## Table of band gap, mean nearest-neighbour distance and formation energy for crystals of space group I2_12_12_1

The table lists 9 crystals of space group I2_12_12_1 together with their band gap, mean nearest-neighbour distance and formation energy. All values were calculated with PBEsol in VASP.

```json
[
  {"crystal": "LaHfNO2", "band gap (eV)": 2.39, "mean nearest-neighbour distance (Å)": 2.16, "formation energy (eV/atom)": -2.9827},
  {"crystal": "LaZrNO2", "band gap (eV)": 2.20, "mean nearest-neighbour distance (Å)": 2.18, "formation energy (eV/atom)": -2.8985},
  {"crystal": "LaTiNO2", "band gap (eV)": 1.28, "mean nearest-neighbour distance (Å)": 2.07, "formation energy (eV/atom)": -2.8522},
  {"crystal": "GaAgTeS", "band gap (eV)": 0.51, "mean nearest-neighbour distance (Å)": 2.45, "formation energy (eV/atom)": -0.3366},
  {"crystal": "ZnSiSbP", "band gap (eV)": 0.37, "mean nearest-neighbour distance (Å)": 2.39, "formation energy (eV/atom)": -0.0560},
  {"crystal": "GaInSbP", "band gap (eV)": 0.26, "mean nearest-neighbour distance (Å)": 2.50, "formation energy (eV/atom)": -0.1549},
  {"crystal": "ZnPbSbAs", "band gap (eV)": 0.00, "mean nearest-neighbour distance (Å)": 2.57, "formation energy (eV/atom)": 0.0697},
  {"crystal": "GeSn2C", "band gap (eV)": 0.00, "mean nearest-neighbour distance (Å)": 2.25, "formation energy (eV/atom)": 0.5437},
  {"crystal": "InAgTeSe", "band gap (eV)": 0.00, "mean nearest-neighbour distance (Å)": 2.66, "formation energy (eV/atom)": -0.2850}
]
```

Look at LaTiNO2 1.28 eV, LaZrNO2 2.20 eV, LaHfNO2 2.39 eV. The crystals differ only in one element, which descends its group. The band gap increases throughout. Compare any two crystals in the table. In most cases, the one with the higher formation energy has the smaller band gap. An exception to the trend: ZnSiSbP has a higher formation energy than InAgTeSe (-0.0560 eV/atom against -0.2850 eV/atom), but a larger band gap (0.37 eV against 0.00 eV). The mean band gap depends on the group. It is 1.96 eV for the 3 crystals that contain nitrogen. It is 0.19 eV for those that do not.